Point defects in crystals that contain germanium: distance to the site's neighbours and change in volume per atom

Calculations with PBEsol in GPAW gave the distance to the site's neighbours and change in volume per atom of 17 point defects in crystals that contain germanium, which are collected in the table.

| crystal | crystal structure | defect | mean distance to neighbours (Å) | change in volume (%) |
|---|---|---|---|---|
| GeC | P6_3mc | 6.25% N, −2% biaxial strain in the (0001) plane | 2.00 | 0.2 |
| Si2GeC | Pmn2_1 | 25% Al | 2.02 | 2.3 |
| SiGeO4 | Cmmm | Sb-doped, cell of 24 atoms | 2.03 | 8.0 |
| Ge | R-3 | B-doped, cell of 32 atoms | 2.14 | -3.2 |
| SiGe | R3m | B-doped, +2.4% biaxial strain in the (0001) plane, cell of 32 atoms | 2.15 | -1.3 |
| Si5Ge2SnC4 | P3m1 | 25% P | 2.21 | 0.7 |
| Si3Ge5Sn2 | Imm2 | 20% P | 2.32 | -3.5 |
| CaBe2Ge2 | P4/nmm | Ga-doped, cell of 30 atoms | 2.38 | 0.1 |
| Si2Ge3Sn | Cm | Ga-doped, cell of 24 atoms | 2.44 | -2.1 |
| SiGe2 | P3m1 | Ga-doped, cell of 36 atoms | 2.44 | 0.4 |
| Si4Ge7Sn | P3m1 | 25% P | 2.49 | -0.3 |
| SiGe2Pb | R3m | Ga-doped, cell of 28 atoms | 2.51 | 0.1 |
| SiGe5 | P3m1 | As-doped, cell of 36 atoms | 2.52 | 0.9 |
| Ge3C2S2 | P3 | Cl-doped, cell of 28 atoms | 2.54 | 1.9 |
| CoGe | P2_13 | Zn-doped, cell of 32 atoms | 2.64 | -0.1 |
| SiGe3 | Cm | Bi-doped, cell of 36 atoms | 2.69 | 2.1 |
| Si5Ge6Pb | P3m1 | 20% Bi | 2.76 | 10.0 |

A plot of the distance to the site's neighbours against the change in volume per atom for these crystals would show no clear trend. Of all entries, Si5Ge6Pb with 20% Bi has the largest change in volume per atom (10.0 %) and Si3Ge5Sn2 with 20% P the smallest (-3.5 %).